## Table of entropy at 298 K, transverse speed of sound and shear modulus for crystals of space group R-3m that contain boron

For 9 crystals of space group R-3m that contain boron, this entry gives entropy at 298 K, transverse speed of sound and shear modulus as obtained from PET-OMAD-S calculations in UPET.

```
crystal  entropy at 298 K (J/(K·mol of atoms))  transverse speed of sound (km/s)  shear modulus (GPa)
TaAl2B6                                   13.8                               4.7                  140
YMg2B6                                    13.0                               5.9                  126
Zr2VB6                                    12.0                               5.9                  205
LuHf2B6                                   16.0                               4.3                  203
Ta2AlB6                                   15.1                               4.2                  162
ZrHf2B6                                   14.4                               4.7                  207
ZrTa2B6                                   14.6                               4.4                  196
Lu2ZrB6                                   17.1                               4.3                  165
LuZr2B6                                   14.4                               5.1                  196
```

In most cases, a crystal whose transverse speed of sound is higher has a lower entropy at 298 K. Lu2ZrB6 runs against this tendency: its transverse speed of sound of 4.3 km/s is higher than that of Ta2AlB6 (4.2 km/s), yet its entropy at 298 K, 17.1 J/(K·mol of atoms), is higher than the 15.1 J/(K·mol of atoms) of Ta2AlB6. The 3 crystals that contain tantalum have a mean transverse speed of sound of 4.4 km/s. The others average 5.0 km/s.